The table below lists the lattice parameter a and lattice parameter b of 12 crystals of space group P2_1 that contain nitrogen, which I calculated with PET-OMat-S in UPET 0.3.1.

| crystal | a (Å) | b (Å) |
|---|---|---|
| Al2GaPN2 | 5.859 | 5.47 |
| SiGeN2O | 5.410 | 5.03 |
| GaFe2N | 4.459 | 4.76 |
| Ga3AsPN | 6.409 | 6.05 |
| Al2GaSbN2 | 6.005 | 5.59 |
| HfNbNO3 | 5.108 | 5.13 |
| ZrHfTi2N2 | 5.198 | 5.15 |
| Mg2SiGeN4 | 5.436 | 5.11 |
| Al2GaAsN2 | 5.925 | 5.53 |
| Zn2SiGeN4 | 5.397 | 5.15 |
| TiSiN2O | 5.647 | 5.00 |
| AlGaInN3 | 5.717 | 5.32 |

The lattice parameter a ranges from 4.459 Å for GaFe2N to 6.409 Å for Ga3AsPN. Sorting by lattice parameter b roughly sorts by lattice parameter a too, since larger lattice parameters b tend to come with larger lattice parameters a. I note ZrHfTi2N2 against TiSiN2O as an exception: the lattice parameter b is 5.15 Å vs. 5.00 Å, so the lattice parameter b of ZrHfTi2N2 is larger, while its lattice parameter a, 5.198 Å, is smaller than the 5.647 Å I get for TiSiN2O. Replacing one element by the next in its group gives Al2GaPN2 5.859 Å, Al2GaAsN2 5.925 Å, Al2GaSbN2 6.005 Å, so the lattice parameter a rises at each step. Averaged over the 4 crystals that contain aluminium, the lattice parameter a is 5.877 Å. For the rest it is 5.383 Å.